### Computed density of states near the Fermi level, distance to the site's neighbours and change in volume per atom across titanium-doped crystals

The table below lists density of states near the Fermi level, distance to the site's neighbours and change in volume per atom for 7 titanium-doped crystals, all calculated at the PBEsol level with VASP 6.6.1.

| crystal | crystal structure | defect | DOS within 0.4 eV of the Fermi level (states/eV per atom) | mean distance to neighbours (Å) | change in volume (%) |
|---|---|---|---|---|---|
| ScTaC2 | R-3m | Ti-doped, cell of 28 atoms | 0.181 | 2.2010 | -0.5 |
| ZrN | NiAs type | Ti-doped, cell of 36 atoms | 0.274 | 2.2250 | -1.0 |
| Hf2Ge | I4/mcm | Ti-doped, cell of 24 atoms | 0.466 | 3.1538 | -0.9 |
| ZrHf2CN2 | I4/mmm | Ti-doped, cell of 30 atoms | 0.232 | 2.2348 | -1.4 |
| Hf3Si2 | P4/mbm | Ti-doped, cell of 30 atoms | 0.661 | 2.6900 | -0.8 |
| ZrHfN2 | P-3m1 | Ti-doped, cell of 32 atoms | 0.268 | 2.2221 | -1.0 |
| HfNi2Si2 | I4/mmm | Ti-doped, cell of 25 atoms | 0.558 | 2.9369 | -0.7 |

Looking across the table, distance to the site's neighbours and density of states near the Fermi level tend to rise together, although the trend is not strict. Against this trend, Ti-doped Hf2Ge has a larger distance to the site's neighbours than Ti-doped Hf3Si2 (3.1538 Å and 2.6900 Å), but its density of states near the Fermi level of 0.466 states/eV per atom is lower than the 0.661 states/eV per atom of Ti-doped Hf3Si2. Among these crystals, Ti-doped Hf3Si2 has the highest density of states near the Fermi level (0.661 states/eV per atom) and Ti-doped ScTaC2 the lowest (0.181 states/eV per atom).